## Minimum direct gaps computed for crystals that contain germanium

Table 1 gives calculated values of minimum direct gaps for 11 crystals that contain germanium. The calculations used HSE06 and were run in the unnamed plane-wave code. Before these calculations, all structures had been relaxed with rVV10. Mean atomic masses are fixed by the composition. They do not depend on the calculations.

| crystal | minimum direct gap (eV) | mean atomic mass (u) |
|---|---|---|
| GeBiSbTe4 (R3m) | 0.4 | 131 |
| AlGe2SbTe5 (P3m1) | 0.7 | 104 |
| Ge3Se2S4 (P-3m1) | 1.1 | 56 |
| Ge4SnTe4S (R3m) | 1.1 | 95 |
| Sc2Ge2Te5 (P-3m1) | 1.1 | 97 |
| In3GeSbS7 (P3m1) | 1.4 | 64 |
| Sc3GeSbS7 (P3m1) | 1.8 | 46 |
| Zn3GeO4 (R3m) | 2.1 | 42 |
| ZnGeO2 (P2_1/m) | 2.5 | 43 |
| HgGe2Br6 (P-3m1) | 2.6 | 92 |
| GeSnO4 (P-3m1) | 3.1 | 43 |

Of the crystals listed, GeSnO4 has the largest minimum direct gap, at 3.1 eV. The smallest minimum direct gap belongs to GeBiSbTe4, at 0.4 eV. In most cases, a higher mean atomic mass goes with a smaller minimum direct gap.

HgGe2Br6 runs against this tendency when compared with Sc3GeSbS7. Its mean atomic mass is higher, with 92 u as opposed to 46 u. Its minimum direct gap, however, is larger, with 2.6 eV as opposed to 1.8 eV. A mean minimum direct gap of 2.6 eV is found for the 3 crystals that contain oxygen. The other crystals give a mean of 1.3 eV.

Whether every crystal listed here can be synthesised is not settled by such calculations. Some are known only from theory.